### Outward shift of the neighbours, maximum shift of a host atom and defect formation energy across selenium vacancies

Below are calculated outward shift of the neighbours, maximum shift of a host atom and defect formation energy for 18 selenium vacancies. Method: PET-OMat-S+D3(BJ), program: UPET 0.3.1.

```
crystal        crystal structure                                                                                 defect  mean outward shift of neighbours (Å)  max. shift of a host atom (Å)  defect formation energy (eV)
Bi2Se2O                        –                                      Se vacancy (1-fold site), sheet, cell of 19 atoms                                  -1.2                          1.237                           1.5
ZnCd4TeSe4                   R3m                                             Se vacancy (site 4 of 4), cell of 29 atoms                                  -0.3                          0.762                           2.8
GaCuHg2Se4                 I-42m                                                           Se vacancy, cell of 31 atoms                                  -0.3                          0.946                           1.8
Ga4Se3S                     P3m1                                             Se vacancy (site 1 of 3), cell of 31 atoms                                  -0.3                          0.280                           2.8
GeSnBi4Te4Se4                  –                                      Se vacancy (site 1 of 4), sheet, cell of 27 atoms                                  -0.2                          0.418                           1.6
MgZnSe2                     P3m1                                   Se vacancy (next to 1 Mg and 3 Zn), cell of 35 atoms                                  -0.2                          0.780                           3.8
Bi4Se3                      R-3m                                             Se vacancy (6-fold site), cell of 27 atoms                                  -0.2                          0.195                           2.1
PtSnSe2S2                   P3m1                                            Se vacancy (next to 3 Sn), cell of 23 atoms                                  -0.1                          1.178                           1.4
WSe2                    P6_3/mmc                   Se vacancy, −3% biaxial strain in the (0001) plane, cell of 23 atoms                                  -0.1                          0.068                           3.0
WMoSe3S                     P3m1                                             Se vacancy (site 2 of 3), cell of 23 atoms                                  -0.1                          0.063                           3.3
WMoSe4                     P-6m2  Se vacancy (next to 3 W), +0.75% biaxial strain in the (0001) plane, cell of 23 atoms                                  -0.1                          0.058                           3.5
Mo2TeSe3                    Pmm2                                             Se vacancy (site 3 of 3), cell of 23 atoms                                   0.0                          0.071                           3.4
ScSb3Te2Se4                  R3m                                   Se vacancy (next to 3 Sb and 3 Sc), cell of 29 atoms                                   0.0                          0.302                           2.5
WMoTeSe3                    P3m1                                             Se vacancy (site 3 of 6), cell of 35 atoms                                   0.0                          0.118                           3.4
Sr3Te2Se                   P-6m2                                                           Se vacancy, cell of 23 atoms                                   0.0                          0.034                           4.8
Hf4TeSe6S                     Pm                                             Se vacancy (site 1 of 6), cell of 23 atoms                                   0.1                          0.076                           3.7
Hf3Se5S                     P3m1                                             Se vacancy (site 3 of 5), cell of 62 atoms                                   0.3                          0.328                           3.0
AlInSe2                       Cm                                             Se vacancy (site 1 of 6), cell of 35 atoms                                   0.4                          0.586                           2.6
```

The Se vacancy in Bi2Se2O has the largest maximum shift of a host atom in the table at 1.237 Å, and the Se vacancy in Sr3Te2Se the smallest at 0.034 Å. Crystals with a larger maximum shift of a host atom mostly have a lower defect formation energy, though not in every case. The Se vacancy in MgZnSe2 and the Se vacancy in Bi4Se3 go against this. The Se vacancy in MgZnSe2 has the larger maximum shift of a host atom of the two (0.780 Å against 0.195 Å), yet its defect formation energy is higher: 3.8 eV against 2.1 eV. Mean maximum shift of a host atom: 0.077 Å for the 4 crystals that contain tungsten, 0.514 Å for all others.